**Table of minimum direct gap and density for crystals that contain bromine**

The following table gives minimum direct gap and density for 20 crystals that contain bromine. Each value is a calculated one. The method is rev-vdW-DF2, and the program is VASP 6.6.1.

```
crystal            minimum direct gap (eV)  density (g/cm³)
Na4Br3Cl (Pm-3m)                     4.309             3.03
SBr (Aea2)                           1.815             3.33
KGaBr2Cl2 (C2/m)                     1.628             3.47
SiBr4 (P2_1/c)                       3.859             3.53
Ga2AsBr (P-6m2)                      0.236             3.89
InBr3 (P2_1/c)                       2.192             4.32
TeBr4 (I4_1/amd)                     2.255             4.39
CdGe2Br6 (P-3m1)                     2.211             4.62
BaGeBr4 (P4/nmm)                     2.409             4.63
SnIBr (P3m1)                         1.838             4.84
SnPbBr4 (C2/m)                       2.123             5.12
GaTlBr2Cl2 (C2/m)                    1.873             5.16
BiBr3 (P2_1/c)                       2.607             5.24
PbBr2 (Cmce)                         2.447             5.62
BiSBr (Pmmn)                         1.458             5.81
Ag2IBr (P6_3mc)                      0.976             5.93
BiSBr (Pnma)                         1.904             6.50
TlBr (CsCl type)                     1.808             7.54
Bi2BrClO2 (P4mm)                     2.602             7.84
AuBr (P4_2/ncm)                      1.376             8.35
```

Na4Br3Cl has the largest minimum direct gap in the table, 4.309 eV. Ga2AsBr has the smallest, 0.236 eV. We find no clear link between the minimum direct gap and the density here.